In this table, 11 point defects in crystals that contain tin appear with their outward shift of the neighbours and defect formation energy. None of the numbers were measured. All were calculated with PBEsol in VASP.

| crystal | crystal structure | defect | mean outward shift of neighbours (Å) | defect formation energy (eV) |
|---|---|---|---|---|
| Cu2SnBi | P-6m2 | Bi-on-Sn antisite, cell of 32 atoms | 0.050 | 0.18 |
| Sn4Se5S3 | Cm | Se-on-Sn antisite (next to 3 S and 3 Se), cell of 24 atoms | −0.033 | 1.73 |
| ZnAg6Sn | Pmm2 | Sn-on-Zn antisite, cell of 32 atoms | 0.059 | −0.20 |
| GeSn5N8 | F-43m | Ge-on-Sn antisite (4-fold site), cell of 28 atoms | −0.123 | −0.01 |
| Si5SnC6 | P3m1 | Si-on-Sn antisite, cell of 48 atoms | −0.189 | −3.32 |
| ZnSnN2 | R3m | Sn-on-Zn antisite, cell of 28 atoms | 0.038 | 0.70 |
| Li4Mg2SiSn | Cmm2 | Li vacancy (site 1 of 5), cell of 31 atoms | −0.332 | 0.22 |
| Li2CdGe2Sn | R3m | Ge-on-Sn antisite, cell of 24 atoms | −0.105 | 0.34 |
| HfSnO4 | Cmmm | O vacancy (next to 1 Hf and 2 Sn), +3% biaxial strain in the (001) plane, cell of 23 atoms | −0.024 | 4.21 |
| Sn3Te2Se | P-3m1 | Sn vacancy (next to 6 Te), cell of 23 atoms | −0.062 | 0.81 |
| PtSnTe4 | P2/m | Te vacancy (next to 1 Pt and 2 Sn), cell of 23 atoms | 0.031 | 1.32 |

As far as this table goes, defect formation energy does not follow outward shift of the neighbours in any clear way. At the top end of the outward shift of the neighbours range stands the Sn-on-Zn antisite in ZnAg6Sn with 0.059 Å. The bottom end is the Li vacancy in Li4Mg2SiSn with −0.332 Å.

Each defect is neutral, with its energy given for atoms exchanged with the pure elements.